### Calculated elastic constant C11 and shear modulus for crystals of two elements

Calculations with Tersoff in LAMMPS were carried out for 9 crystals of two elements. The table lists the resulting elastic constant C11 and shear modulus.

| crystal | C11 (GPa) | shear modulus (GPa) |
|---|---|---|
| SiC (P6_3mc) | 485.54 | 182 |
| SiC (R3m) | 485.18 | 182 |
| SiGe (zinc blende) | 142.48 | 57 |
| Si3Ge7 (R3m) | 165.15 | 57 |
| SiGe (P3m1) | 166.46 | 56 |
| SiGe (P-3m1) | 165.44 | 56 |
| Si7Ge5 (P3m1) | 167.00 | 55 |
| Si9C (R3m) | 230.09 | 53 |
| Si9Ge (R3m) | 176.48 | 53 |

The upper end of the elastic constant C11 range was 485.54 GPa, for SiC (P6_3mc). The lower end was 142.48 GPa, for SiGe (zinc blende). The shear modulus did not follow the elastic constant C11 in any evident way. Of the entries, 3 contain carbon. Their mean elastic constant C11 was 400.27 GPa, against 163.84 GPa for the others.